For 9 crystals that contain niobium I calculated elastic constant C11, volume per atom, elastic constant C13 and minimum optical phonon frequency with SevenNet-0. The runs were done in SevenNet, and the results are in the table.

| crystal | C11 (GPa) | volume per atom (Å³) | C13 (GPa) | min. optical phonon at Γ (cm⁻¹) |
|---|---|---|---|---|
| NbFe6Sn6 (P6/mmm) | 161.8 | 16.8 | 72.59 | -49 |
| Ta3Nb (P4/mmm) | 203.8 | 18.3 | 176.84 | 62 |
| Lu2NbVO8 (I-4) | 241.4 | 11.9 | 88.78 | 95 |
| Nb7Pt6 (R-3m) | 266.9 | 17.2 | 168.11 | 33 |
| TaNb2Co8Mo (P3m1) | 304.2 | 12.6 | 178.78 | 55 |
| BaSr2Nb3O9 (P4/mmm) | 309.1 | 13.9 | 100.86 | 57 |
| NbRh6Mo (P-6m2) | 315.8 | 14.7 | 200.45 | 34 |
| Ti3Nb2N5 (R-3m) | 400.9 | 10.2 | 234.32 | 89 |
| Ti4NbN5 (R-3m) | 435.6 | 9.9 | 225.15 | 99 |

Volume per atom ranges from 9.9 Å³ for Ti4NbN5 to 18.3 Å³ for Ta3Nb. Volume per atom and elastic constant C11 run against each other here: a larger volume per atom mostly comes with a lower elastic constant C11. The tendency breaks for NbRh6Mo and Lu2NbVO8. Although the volume per atom of NbRh6Mo (14.7 Å³) is larger than that of Lu2NbVO8 (11.9 Å³), the elastic constant C11 of NbRh6Mo (315.8 GPa) is higher than that of Lu2NbVO8 (241.4 GPa).

A negative phonon frequency here is the usual way of writing an imaginary one. It indicates that the structure is not stable in this form. Not all of these crystals are necessarily makeable. The calculations don't address that, and some exist only on paper.